## A table of minimum direct gap and effective electron mass for crystals that contain oxygen

For 16 crystals that contain oxygen we calculated the minimum direct gap and effective electron mass with PBE+U, using SIESTA, and the results are collected in the table below. The geometries used here come from earlier relaxations with PBEsol.

```
crystal            minimum direct gap (eV)  electron mass (mₑ)
Li2WGeO6 (P4/m)                      2.115                0.36
ScIn2Cu3O6 (C2/m)                    1.264                0.56
Ba3ZrAl2O8 (Cm)                      3.092                0.56
BaZr2PbO6 (I4mm)                     3.333                0.58
ScInCu2O4 (P2/m)                     1.639                0.58
Li2TaNbO6 (R-3)                      2.969                0.61
KLaHf2O6 (Amm2)                      3.760                0.63
HfSi2GeO8 (Pm)                       3.962                0.67
Li2TaAsO6 (R-3)                      3.136                0.67
NaAuRe2O8 (I-4)                      1.354                0.74
LiAuRe2O8 (I-4)                      1.284                0.77
Ta3SbO10 (P4mm)                      1.594                0.88
CuAuRe2O8 (I-4)                      1.180                0.95
KHf2BiO6 (Amm2)                      3.917                1.07
ZrHfO4 (Pc)                          3.824                1.41
La4AlCuO8 (C2/m)                     1.002                1.42
```

Within this table, the effective electron mass and the minimum direct gap show no clear relation to each other. A similar effective electron mass, 1.41 mₑ for ZrHfO4 and 1.42 mₑ for La4AlCuO8, does not mean a similar minimum direct gap here: the values are 3.824 eV and 1.002 eV. The 4 crystals that contain hafnium have a mean minimum direct gap of 3.866 eV, compared with 1.997 eV for the others.